### Computed minimum direct gap, ionisation energy and electron affinity for a set of films with (0001) faces

Listed: minimum direct gap, ionisation energy and electron affinity of 9 films with (0001) faces. All values were calculated with LDA in CP2K. The crystal structures had been relaxed beforehand with PBEsol.

```
crystal	crystal structure	film	minimum direct gap (eV)	ionisation energy (eV)	electron affinity (eV)
InCu3O2(0001)	R-3m	13.0 Å	0.306	4.655	4.35
K3Sb(0001)	P6_3/mmc	21.4 Å	0.499	2.554	2.12
In2S3(0001)	R-3c	5.9 Å	1.190	6.094	4.92
Ge3N4(0001)	P6_3/m	6.2 Å	1.202	6.458	5.26
GaInO3(0001)	R-3	9.4 Å	1.813	6.865	5.07
Si3N4(0001)	P6_3/m	7.3 Å	1.974	6.204	4.33
Y2O3(0001)	R-3c	10.0 Å	2.697	3.910	1.37
AlGaO3(0001)	R-3	8.8 Å	3.653	7.029	3.38
Sc2O3(0001)	P-3m1	5.5 Å	3.896	7.525	3.63
```

Where the ionisation energy is higher, the minimum direct gap is mostly larger too. An exception is Ge3N4(0001): its ionisation energy is higher than that of Y2O3(0001) (6.458 eV against 3.910 eV), yet its minimum direct gap is smaller (1.202 eV against 2.697 eV).

Of all entries, the minimum direct gap is largest for Sc2O3(0001), at 3.896 eV, and smallest for InCu3O2(0001), at 0.306 eV. Split by whether they contain oxygen, the crystals give mean minimum direct gaps of 2.473 eV (5 crystals) and 1.216 eV (the rest).